**Crystals of space group Pm that contain silicon compared by densities of states near the Fermi level**

The table lists the densities of states near the Fermi level of 12 crystals of space group Pm that contain silicon, calculated with WC in GPAW 26.7.0. We use crystal structures that r2SCAN relaxed beforehand. The mean atomic mass in the table follows from the formula rather than from the calculations.

| crystal | DOS within 0.2 eV of the Fermi level (states/eV per atom) | mean atomic mass (u) |
|---|---|---|
| Pt4SiPb3 | 0.385 | 179 |
| Pt4SiGe3 | 0.252 | 128 |
| PdPtSiGe | 0.262 | 101 |
| CoPt3Si3Ge | 0.290 | 100 |
| ZrHfSiGe | 0.310 | 93 |
| Pd4SiGe3 | 0.257 | 84 |
| HfNi2PtSi4 | 0.412 | 75 |
| Ni2PtRuSi4 | 0.363 | 66 |
| CoNi2PtSi4 | 0.295 | 60 |
| Ni4SiGe3 | 0.283 | 60 |
| Ni3PdSi3Ge | 0.277 | 55 |
| CoNi3Si3Ge | 0.295 | 49 |

Knowing the mean atomic mass of a crystal in this table tells us little about its density of states near the Fermi level.